This table gives calculated values of the volume per atom and density for 12 crystals of space group Pmmn. The calculations were carried out with r2SCAN in VASP 6.6.1. While the other quantities were calculated, the mean atomic mass is obtained simply from the formula.

```
crystal   volume per atom (Å³)  mean atomic mass (u)  density (g/cm³)
VNi3                     10.89                    57              8.7
AlInSe2                  24.75                    75              5.0
Cu3Ge                    12.38                    66              8.8
CoSi                     10.95                    44              6.6
Ni3Mo                    11.56                    68              9.8
Ti2NbN3                   9.94                    38              6.4
Cu3Pb                    15.65                    99             10.6
Cu3Sn                    14.06                    77              9.1
Li5AlO4                   9.14                    13              2.3
TiNb                     17.92                    70              6.5
Ti3AlCu2                 14.88                    50              5.5
Cs3CuGe4                 35.58                    94              4.4
```

Among the crystals in the table, Cs3CuGe4 has the largest volume per atom, at 35.58 Å³, and Li5AlO4 the smallest, at 9.14 Å³. A larger volume per atom usually goes together with a higher mean atomic mass in this table. The comparison of Ti3AlCu2 with Ni3Mo runs against this pattern. Although Ti3AlCu2 has a larger volume per atom (14.88 Å³ versus 11.56 Å³), its mean atomic mass of 50 u is lower than that of Ni3Mo (68 u). AlInSe2 and Cu3Pb also do not follow the tendency. Of the two, AlInSe2 has the larger volume per atom, 24.75 Å³ against 15.65 Å³. Its mean atomic mass, however, is lower, at 75 u against 99 u for Cu3Pb.